This table reports calculated minimum direct gap, ionisation energy and surface energy for 11 films that contain nitrogen. The calculations used PBEsol in VASP 6.6.1.

| crystal | crystal structure | film | minimum direct gap (eV) | ionisation energy (eV) | surface energy (J/m²) |
|---|---|---|---|---|---|
| Hf2AgN3(11-20) | R-3m | 4.9 Å | 0.4 | 4.059 | 2.24 |
| MgGeN2(11-20) | R-3m | 5.9 Å | 0.8 | 4.550 | 1.95 |
| LiMgN(101) | P4_2/mmc | 5.8 Å | 1.1 | 3.305 | 0.77 |
| In4As2PN(11-20) | R3m | 10.2 Å | 0.4 | 4.998 | 0.38 |
| CaGeN2(110) | I-42d | 3.8 Å | 1.6 | 4.395 | 1.41 |
| BaSiN2(001) | Cmce | 11.3 Å | 2.2 | 3.294 | 1.46 |
| Sc2AlGa3N6(10-10) | P31m | 4.9 Å | 1.7 | 4.286 | 1.67 |
| ScInN2(010) | Pmc2_1 | 18.3 Å | 1.7 | 5.286 | 1.37 |
| YScInN3(11-20) | P3m1 | 10.0 Å | 1.0 | 3.722 | 2.10 |
| Ge2N2O(010) | Cc | 10.8 Å | 1.9 | 6.659 | 1.50 |
| Sc3InN4(100) | I4/mmm | 9.0 Å | 1.2 | 4.025 | 1.15 |

In this set, surface energy and ionisation energy do not appear to be related in any clear way. For the 3 crystals that contain germanium, the ionisation energy averages 5.201 eV. The other crystals average 4.122 eV. The ionisation energy ranges from 3.294 eV for BaSiN2(001) to 6.659 eV for Ge2N2O(010).